The table gives elastic constants C44 for 9 crystals that contain germanium, calculated with PBE in SIESTA. The column of mean atomic mass needs no calculation, only the formula.

\begin{tabular}{lrrr}
\hline
crystal & structure & C44 (GPa) & mean atomic mass (u) \\
\hline
LiIn2Ge & F-43m & 3.4 & 77 \\
LiCd2Ge & F-43m & 9.5 & 76 \\
GeSe & rock salt & 29.3 & 76 \\
Cu2GeO4 & I-42m & 24.7 & 38 \\
Mg2Ge & antifluorite & 41.3 & 40 \\
Ni4Si3Ge & R3 & 23.2 & 49 \\
MgGeN2 & R3m & 52.1 & 31 \\
MgGeN2 & R-3m & 125.2 & 31 \\
ZnGeN2 & R-3m & 71.7 & 42 \\
\hline
\end{tabular}

MgGeN2 (R-3m) has the highest elastic constant C44 in the table, at 125.2 GPa, and LiIn2Ge the lowest, at 3.4 GPa. On the whole, the elastic constant C44 is lower where the mean atomic mass is higher. ZnGeN2 and Cu2GeO4 are an exception. The mean atomic mass of ZnGeN2, 42 u, exceeds that of Cu2GeO4, 38 u, yet the elastic constant C44 of ZnGeN2 is higher: 71.7 GPa against 24.7 GPa.